Using SevenNet at the SevenNet-0 level, I obtained the mean nearest-neighbour distance and surface energy for 8 films with (11-20) faces, as tabulated below.

```json
[
  {"crystal": "NaInF4(11-20)", "crystal structure": "R-3m", "film": "5.8 Å", "mean nearest-neighbour distance (Å)": 2.12, "surface energy (J/m²)": 0.22},
  {"crystal": "Al3NiPt(11-20)", "crystal structure": "P3m1", "film": "6.2 Å", "mean nearest-neighbour distance (Å)": 2.46, "surface energy (J/m²)": 1.15},
  {"crystal": "MgGeN2(11-20)", "crystal structure": "P3m1", "film": "4.8 Å", "mean nearest-neighbour distance (Å)": 1.87, "surface energy (J/m²)": 1.19},
  {"crystal": "Cs2IF(11-20)", "crystal structure": "R-3m", "film": "7.2 Å", "mean nearest-neighbour distance (Å)": 3.17, "surface energy (J/m²)": 0.11},
  {"crystal": "AlIn2AsP2(11-20)", "crystal structure": "P3m1", "film": "4.2 Å", "mean nearest-neighbour distance (Å)": 2.45, "surface energy (J/m²)": 0.48},
  {"crystal": "HfTiC(11-20)", "crystal structure": "R3m", "film": "7.9 Å", "mean nearest-neighbour distance (Å)": 2.09, "surface energy (J/m²)": 2.27},
  {"crystal": "TaNbN(11-20)", "crystal structure": "P3m1", "film": "6.2 Å", "mean nearest-neighbour distance (Å)": 2.09, "surface energy (J/m²)": 2.14},
  {"crystal": "GaAl3N4(11-20)", "crystal structure": "R-3m", "film": "4.4 Å", "mean nearest-neighbour distance (Å)": 1.99, "surface energy (J/m²)": 2.98}
]
```

A larger mean nearest-neighbour distance mostly goes along with a lower surface energy in this set. An exception is found for Al3NiPt(11-20) and NaInF4(11-20): the mean nearest-neighbour distance of Al3NiPt(11-20) is larger (2.46 Å against 2.12 Å), yet its surface energy is higher (1.15 J/m² against 0.22 J/m²). Likewise, the mean nearest-neighbour distance of HfTiC(11-20) (2.09 Å) is larger than that of MgGeN2(11-20) (1.87 Å), while the surface energy of HfTiC(11-20) (2.27 J/m²) is higher than that of MgGeN2(11-20) (1.19 J/m²). NaInF4(11-20) and TaNbN(11-20) have nearly the same mean nearest-neighbour distance (2.12 Å and 2.09 Å) but clearly different surface energies (0.22 J/m² and 2.14 J/m²). Among the crystals, 3 contain nitrogen. Their mean surface energy is 2.10 J/m², compared with 0.85 J/m² for the others. In terms of surface energy, GaAl3N4(11-20) (2.98 J/m²) and Cs2IF(11-20) (0.11 J/m²) mark the two ends of the set.